**A table of crystals that contain cadmium with maximum zone-centre phonon frequency without LO shift, shear modulus and longitudinal speed of sound**

The maximum zone-centre phonon frequency without LO shift, shear modulus and longitudinal speed of sound below are computed values. We got them with PET-MAD-S 1.6 in UPET, for 7 crystals that contain cadmium.

| crystal | structure | max. phonon at Γ, no LO shift (cm⁻¹) | shear modulus (GPa) | longitudinal speed of sound (km/s) |
|---|---|---|---|---|
| CdSiSb2 | P3m1 | 350.86 | 14.1 | 3.5 |
| Zn2CdHg3S6 | P3m1 | 328.21 | 18.0 | 3.7 |
| CdZnS2 | R3m | 329.07 | 21.8 | 4.6 |
| MgZnCd4S6 | P3m1 | 384.35 | 17.8 | 4.5 |
| Y3AlCdS7 | P6_3 | 465.95 | 34.4 | 5.0 |
| CdSb2 | Pna2_1 | 180.98 | 15.7 | 3.3 |
| Sc4ZnCdSe8 | C2 | 295.42 | 10.0 | 3.1 |

Which crystal has the highest maximum zone-centre phonon frequency without LO shift? That's Y3AlCdS7, at 465.95 cm⁻¹. The lowest belongs to CdSb2, at 180.98 cm⁻¹. Now compare the maximum zone-centre phonon frequency without LO shift with the longitudinal speed of sound. A higher maximum zone-centre phonon frequency without LO shift mostly comes with a higher longitudinal speed of sound. The trend isn't perfect. Compare CdSiSb2 with Zn2CdHg3S6. Maximum zone-centre phonon frequency without LO shift: 350.86 cm⁻¹ and 328.21 cm⁻¹. Longitudinal speed of sound: 3.5 km/s and 3.7 km/s. So CdSiSb2 has the higher maximum zone-centre phonon frequency without LO shift, but its longitudinal speed of sound is lower. The maximum zone-centre phonon frequency without LO shift of Zn2CdHg3S6 is 328.21 cm⁻¹. For CdZnS2 it's 329.07 cm⁻¹. Almost the same. But the longitudinal speed of sound is 3.7 km/s for one and 4.6 km/s for the other.